# Volume per atom and density for a set of crystals with the bcc structure

The table lists the volume per atom and density of 7 crystals with the bcc structure. All values were calculated with LDA+SOC in the unnamed code.

| crystal | volume per atom (Å³) | density (g/cm³) |
|---|---|---|
| La | 33.13 | 7.0 |
| Ta | 17.18 | 17.5 |
| Au | 16.49 | 19.8 |
| Pt | 14.95 | 21.7 |
| Pb | 29.06 | 11.8 |
| Re | 14.48 | 21.4 |
| W | 15.43 | 19.8 |

- The volume per atom is largest for La, at 33.13 Å³, and smallest for Re, at 14.48 Å³.
- Volume per atom and density mostly run in opposite directions. A larger volume per atom usually comes with a lower density.
- Pt and Re go against this trend. The volume per atom of Pt is larger (14.95 Å³ against 14.48 Å³). Yet its density is higher: 21.7 g/cm³ against 21.4 g/cm³.
- Mean atomic mass in u, divided by volume per atom in Å³, and multiplied by 1.6605, gives the density in g/cm³.